### Crystals of space group Imma, calculated minimum direct gap and formation energy

The minimum direct gap and formation energy of 9 crystals of space group Imma were calculated with r2SCAN in VASP and are listed below. The mean atomic mass follows directly from the formula and was not calculated.

\begin{tabular}{lrrr}
\hline
crystal & minimum direct gap (eV) & mean atomic mass (u) & formation energy (eV/atom) \\
\hline
PdPbS2 & 0.49 & 94.44 & -0.5052 \\
AgBiI4 & 1.53 & 137.41 & -0.5908 \\
TiSnS4 & 0.31 & 49.14 & -0.9418 \\
HfSi2N4 & 1.15 & 41.53 & -1.1163 \\
BaPdS2 & 0.82 & 76.97 & -1.2438 \\
Ca3GeS & 0.91 & 44.98 & -1.2600 \\
LiWBiO6 & 1.96 & 55.08 & -1.6663 \\
LiWSbO6 & 3.45 & 45.39 & -1.9901 \\
LaZrNO2 & 2.29 & 55.23 & -3.0637 \\
\hline
\end{tabular}

In most cases, the crystal with the larger minimum direct gap has the lower formation energy. AgBiI4 and BaPdS2 go against this. AgBiI4 has the larger minimum direct gap (1.53 eV against 0.82 eV), yet its formation energy is higher: -0.5908 eV/atom against -1.2438 eV/atom. Average formation energy of the 3 crystals that contain oxygen: -2.2400 eV/atom. Of the others: -0.9430 eV/atom. The highest formation energy belongs to PdPbS2, at -0.5052 eV/atom. The lowest belongs to LaZrNO2, at -3.0637 eV/atom.